## Calculated electron affinity, ionisation energy and minimum direct gap of films that contain beryllium

The table below lists the electron affinity, ionisation energy and minimum direct gap of 17 films that contain beryllium, all calculated with HSE06@PBE in GPAW. Before these calculations, the structures were relaxed with a different method, PBEsol.

| crystal | crystal structure | film | electron affinity (eV) | ionisation energy (eV) | minimum direct gap (eV) |
|---|---|---|---|---|---|
| BeSiP2(11-20) | R3m | 10.8 Å | 4.85 | 5.69 | 1.6 |
| BeSnP2(110) | – | 10 Å, P at the surface | 4.56 | 5.61 | 1.4 |
| Be5Sn5As4P6(110) | – | 10 Å, As at the surface | 4.39 | 5.26 | 1.0 |
| BeTe(110) | zinc blende | 5.9 Å | 3.98 | 5.79 | 2.6 |
| Be5Sn5Sb4P6(110) | – | 10 Å, Sb at the surface | 3.93 | 4.79 | 1.0 |
| Mg2Be4P3N(010) | Cm | 5.3 Å | 3.85 | 5.33 | 1.5 |
| ZnBeTeS(010) | Cm | 5.8 Å | 3.77 | 6.23 | 2.6 |
| Be2CdHgS4(11-20) | P3m1 | 9.3 Å | 3.68 | 6.24 | 2.6 |
| Be3Te2O(110) | – | 12 Å, O at the surface | 3.53 | 4.90 | 1.4 |
| ZnBeO2(110) | I-42d | 7.5 Å | 3.22 | 7.73 | 4.7 |
| Be3Te2S(110) | – | 12 Å, S at the surface | 3.17 | 5.46 | 2.6 |
| Mg2BeSi3N6(110) | – | 10 Å, Be at the surface | 3.04 | 7.24 | 4.3 |
| ZnBe2CdTe3Se(010) | Cm | 4.1 Å | 2.63 | 6.07 | 3.4 |
| K2Be2AsP(11-20) | P-6m2 | 5.7 Å | 2.17 | 4.34 | 2.4 |
| MgBeO2(11-20) | P3m1 | 13.5 Å | 1.53 | 6.53 | 5.0 |
| LiBeBO3(010) | P-1 | 4.0 Å | 1.28 | 7.26 | 6.1 |
| BeO(10-10) | wurtzite | 11.7 Å | 1.08 | 8.40 | 7.4 |

There is a general tendency in the table for the minimum direct gap to be larger when the ionisation energy is higher. BeSnP2(110) and K2Be2AsP(11-20) show that the rule can fail. The ionisation energy is higher for BeSnP2(110) (5.61 eV) than for K2Be2AsP(11-20) (4.34 eV), whereas the minimum direct gap is smaller for BeSnP2(110) (1.4 eV) than for K2Be2AsP(11-20) (2.4 eV). The mean minimum direct gap is 4.9 eV for the 5 crystals that contain oxygen and 2.2 eV for all other crystals in the table.